**Lithium interstitials: computed defect formation energy and maximum gap near the Fermi level**

For 17 lithium interstitials we compute the defect formation energy and maximum gap near the Fermi level with r2SCAN in VASP. The table gives the values.

```json
[
  {"crystal": "HfSiSn2O8", "crystal structure": "Immm", "defect": "Li interstitial, cell of 25 atoms", "defect formation energy (eV)": 3.14, "max. gap near the Fermi level (eV)": 2.5},
  {"crystal": "LiC", "crystal structure": "Immm", "defect": "Li interstitial, cell of 33 atoms", "defect formation energy (eV)": 0.54, "max. gap near the Fermi level (eV)": 3.6},
  {"crystal": "C", "crystal structure": "diamond", "defect": "Li interstitial, cell of 33 atoms", "defect formation energy (eV)": 8.67, "max. gap near the Fermi level (eV)": 4.2},
  {"crystal": "GaAlP2", "crystal structure": "R3m", "defect": "Li interstitial, cell of 33 atoms", "defect formation energy (eV)": 0.58, "max. gap near the Fermi level (eV)": 1.8},
  {"crystal": "Si2SnN4", "crystal structure": "Cc", "defect": "Li interstitial, cell of 29 atoms", "defect formation energy (eV)": 1.61, "max. gap near the Fermi level (eV)": 1.8},
  {"crystal": "AlAs", "crystal structure": "wurtzite", "defect": "Li interstitial, cell of 49 atoms", "defect formation energy (eV)": 0.78, "max. gap near the Fermi level (eV)": 2.1},
  {"crystal": "YAlO3", "crystal structure": "Imma", "defect": "Li interstitial, cell of 41 atoms", "defect formation energy (eV)": 4.15, "max. gap near the Fermi level (eV)": 4.5},
  {"crystal": "Si3N4", "crystal structure": "I-43d", "defect": "Li interstitial, cell of 29 atoms", "defect formation energy (eV)": 4.70, "max. gap near the Fermi level (eV)": 3.0},
  {"crystal": "Li6PBrO5", "crystal structure": "F-43m", "defect": "Li interstitial, cell of 53 atoms", "defect formation energy (eV)": 3.59, "max. gap near the Fermi level (eV)": 6.0},
  {"crystal": "Ga2O3", "crystal structure": "R-3c", "defect": "Li interstitial, cell of 41 atoms", "defect formation energy (eV)": 1.18, "max. gap near the Fermi level (eV)": 3.5},
  {"crystal": "ZnAl2O4", "crystal structure": "spinel", "defect": "Li interstitial, cell of 29 atoms", "defect formation energy (eV)": 3.32, "max. gap near the Fermi level (eV)": 4.7},
  {"crystal": "LiHS", "crystal structure": "Pmc2_1", "defect": "Li interstitial, cell of 25 atoms", "defect formation energy (eV)": 0.79, "max. gap near the Fermi level (eV)": 2.5},
  {"crystal": "In2O3", "crystal structure": "Pbcn", "defect": "Li interstitial, cell of 41 atoms", "defect formation energy (eV)": 0.36, "max. gap near the Fermi level (eV)": 1.5},
  {"crystal": "Sr2TaInO6", "crystal structure": "C2/m", "defect": "Li interstitial, cell of 31 atoms", "defect formation energy (eV)": 2.52, "max. gap near the Fermi level (eV)": 4.2},
  {"crystal": "YScSi2O7", "crystal structure": "C2", "defect": "Li interstitial, cell of 34 atoms", "defect formation energy (eV)": 1.48, "max. gap near the Fermi level (eV)": 5.4},
  {"crystal": "Si5Ge2C", "crystal structure": "I-4", "defect": "Li interstitial, cell of 33 atoms", "defect formation energy (eV)": 0.57, "max. gap near the Fermi level (eV)": 0.5},
  {"crystal": "SnTe", "crystal structure": "rock salt", "defect": "Li interstitial, cell of 33 atoms", "defect formation energy (eV)": -0.25, "max. gap near the Fermi level (eV)": 0.2}
]
```

Sorting by defect formation energy, we find that the maximum gap near the Fermi level mostly rises along with it. A comparison of the Li interstitial in Si3N4 and the Li interstitial in YScSi2O7 runs against this tendency. The Li interstitial in Si3N4 has the higher defect formation energy of the two (4.70 eV against 1.48 eV), while its maximum gap near the Fermi level (3.0 eV) is smaller than that of the Li interstitial in YScSi2O7 (5.4 eV). A further exception appears for the Li interstitial in Si2SnN4 and the Li interstitial in LiC. Although the Li interstitial in Si2SnN4 has the higher defect formation energy, with 1.61 eV against 0.54 eV for the Li interstitial in LiC, the calculation gives the Li interstitial in Si2SnN4 a maximum gap near the Fermi level of 1.8 eV, which is smaller than the 3.6 eV of the Li interstitial in LiC. Grouping the 3 crystals that contain tin gives a mean maximum gap near the Fermi level of 1.5 eV. Outside this group the mean is 3.4 eV. Among the crystals, the Li interstitial in Li6PBrO5 reaches the largest maximum gap near the Fermi level with 6.0 eV, while the Li interstitial in SnTe shows the smallest maximum gap near the Fermi level with 0.2 eV. Each defect is neutral, and its energy takes the pure elements as the source and sink of the exchanged atoms.